For 14 crystals of space group Imm2 that contain phosphorus we compute the formation energy and mean nearest-neighbour distance with PET-MAD-S 1.6, using UPET, and collect the results in the table below.

```
crystal      formation energy (eV/atom)  mean nearest-neighbour distance (Å)
GaB2P3                           -0.361                                 2.03
Al2B3As2P3                       -0.225                                 2.11
AlGa2P2N                         -0.543                                 2.17
Al3B2As3P2                       -0.251                                 2.23
Al4GaAs2P3                       -0.643                                 2.39
Al2InP3                          -0.608                                 2.39
Ga5As3P2                         -0.468                                 2.40
Al2GaAs2P                        -0.586                                 2.40
AlGa2As2P                        -0.526                                 2.40
Al6InAs2P5                       -0.645                                 2.40
Al3Ga2As3P2                      -0.579                                 2.41
AlGa2SbP2                        -0.401                                 2.43
Al2GaSb2P                        -0.328                                 2.48
Al2GaBi2P                        -0.142                                 2.51
```

Knowing the mean nearest-neighbour distance of a crystal in this table tells little about its formation energy.